### A worked example: mean nearest-neighbour distance, effective electron mass, energy above the bulk and effective hole mass in sheets that contain bismuth

Here we look at 6 sheets that contain bismuth. For each one, the mean nearest-neighbour distance, effective electron mass, energy above the bulk and effective hole mass were computed with LDA, using CP2K, and the results are collected in the table.

| crystal | form | mean nearest-neighbour distance (Å) | electron mass (mₑ) | energy above the bulk (J/m²) | hole mass (mₑ) |
|---|---|---|---|---|---|
| BiClO | 2 layers | 2.5512 | 0.3 | 0.38 | 0.752 |
| Bi2Se3 | single layer | 2.8721 | 0.1 | 0.29 | 0.612 |
| Bi2Sb2Te5S | single layer | 2.9600 | 0.1 | 0.27 | 0.416 |
| Bi2TeSeS | single layer | 2.9119 | 0.1 | 0.28 | 0.580 |
| Sn2BiSb3Te8 | 2 layers | 3.0266 | 0.1 | 0.26 | 0.255 |
| BiSbTe3 | 3 layers | 3.0440 | 0.1 | 0.31 | 0.463 |

For effective hole mass, the table runs from 0.255 mₑ for Sn2BiSb3Te8 up to 0.752 mₑ for BiClO. There is a tendency here, though not a strict law. A larger effective hole mass generally goes with a smaller mean nearest-neighbour distance. Not every pair follows this rule. BiSbTe3 has a larger effective hole mass than Bi2Sb2Te5S (0.463 mₑ against 0.416 mₑ), yet its mean nearest-neighbour distance is larger: 3.0440 Å against 2.9600 Å. Splitting the table helps here. Crystals that contain antimony, 3 in all, average 0.378 mₑ in effective hole mass, and the rest average 0.648 mₑ.